Band gaps of selected crystals of space group R-3

The band gaps of 15 crystals of space group R-3 were calculated with PW91, using SIESTA, and are collected in the table. All structures were first relaxed using PBEsol. Unlike the other columns, the mean atomic mass comes directly from the formula.

| crystal | band gap (eV) | mean atomic mass (u) |
|---|---|---|
| Ba3Ag2 | 0.0 | 125.5 |
| W3SnO8 | 0.0 | 66.5 |
| BaNi2Sb2O8 | 0.4 | 48.2 |
| Ge3SnO8 | 1.0 | 38.7 |
| InAgGe2O6 | 1.1 | 46.4 |
| BaV2Ni2O8 | 1.2 | 37.3 |
| BaNi2N2O8 | 1.3 | 31.6 |
| BaNi2As2O8 | 1.7 | 41.0 |
| BaNi2P2O8 | 1.7 | 34.2 |
| ScAgGe2O6 | 1.8 | 39.4 |
| AlAgGe2O6 | 1.9 | 37.6 |
| Li2NbSbO6 | 2.7 | 32.5 |
| Li2TaNbO6 | 2.8 | 38.4 |
| CaTi4P6O24 | 2.9 | 22.9 |
| BaZrB2O6 | 4.3 | 34.6 |

The series BaNi2N2O8 1.3 eV, BaNi2P2O8 1.7 eV, BaNi2As2O8 1.7 eV, BaNi2Sb2O8 0.4 eV varies one element down a group, yet the band gap shows no steady trend. On the whole, the mean atomic mass is lower where the band gap is larger. Li2TaNbO6 and BaNi2N2O8 go against this: Li2TaNbO6 has the larger band gap (2.8 eV against 1.3 eV), yet its mean atomic mass is higher (38.4 u against 31.6 u).